### Crystals of the WC type that contain copper: lattice parameter a and density of states near the Fermi level

The values of lattice parameter a and density of states near the Fermi level in the table come from PBE calculations in Quantum ESPRESSO on 8 crystals of the WC type that contain copper.

```
crystal   a (Å)  DOS within 0.2 eV of the Fermi level (states/eV per atom)
AlCu     2.7941                                                        0.2
InCu     3.1725                                                        0.3
TaCu     2.7911                                                        0.6
NbCu     2.7618                                                        0.8
HfCu     3.0625                                                        1.0
CoCu     2.4942                                                        1.0
CuIr     2.6805                                                        1.2
CuRu     2.6367                                                        1.3
```

A larger lattice parameter a tends to go with a lower density of states near the Fermi level in this set. One exception involves HfCu and TaCu. The lattice parameter a of HfCu is larger (3.0625 Å against 2.7911 Å), but its density of states near the Fermi level is higher (1.0 states/eV per atom against 0.6 states/eV per atom). The lattice parameter a ranges from 2.4942 Å for CoCu to 3.1725 Å for InCu.